**Surface energy and mean nearest-neighbour distance across films with (10-10) faces**

Below, 16 films with (10-10) faces are compared by their surface energy and mean nearest-neighbour distance. Every entry is a calculated result, obtained with MACE-MPA-0+D3(BJ) in MACE.

| crystal | crystal structure | film | surface energy (J/m²) | mean nearest-neighbour distance (Å) |
|---|---|---|---|---|
| CsICl2(10-10) | R-3m | 7.2 Å | 0.20 | 2.81 |
| GaSb(10-10) | wurtzite | 15.2 Å | 0.60 | 2.63 |
| ZnTe(10-10) | wurtzite | 11.1 Å | 0.37 | 2.61 |
| RhAgO2(10-10) | P6_3/mmc | 10.6 Å | 1.18 | 2.04 |
| GeS2(10-10) | P3_221 | 11.5 Å | 0.21 | 2.23 |
| Na3Sb(10-10) | P6_3/mmc | 9.2 Å | 0.81 | 2.95 |
| ScInO3(10-10) | P6_3/mmc | 9.0 Å | 1.36 | 2.08 |
| Zn2CdSe3(10-10) | P6_3mc | 7.1 Å | 0.43 | 2.46 |
| Mg5ZnO6(10-10) | P31m | 14.9 Å | 1.70 | 1.95 |
| Sn3N4(10-10) | P6_3/m | 7.6 Å | 1.33 | 2.03 |
| SiO2(10-10) | P3_121 | 5.7 Å | 2.02 | 1.59 |
| GaInO3(10-10) | P6_3/mmc | 11.5 Å | 1.19 | 1.99 |
| SiSnC2(10-10) | P6_3mc | 5.8 Å | 1.50 | 1.90 |
| CdTe(10-10) | wurtzite | 4.0 Å | 0.29 | 2.79 |
| CaMgO2(10-10) | R-3m | 4.6 Å | 2.01 | 2.06 |
| In6SbAs2P3(10-10) | P31m | 12.8 Å | 0.63 | 2.58 |

The surface energy and the mean nearest-neighbour distance tend to move in opposite directions. The tendency does not hold for Na3Sb(10-10) and GeS2(10-10). Of the two, Na3Sb(10-10) has the higher surface energy, at 0.81 J/m² compared with 0.21 J/m². Its mean nearest-neighbour distance, however, is larger: 2.95 Å compared with 2.23 Å. The mean nearest-neighbour distance ranges from 1.59 Å for SiO2(10-10) to 2.95 Å for Na3Sb(10-10).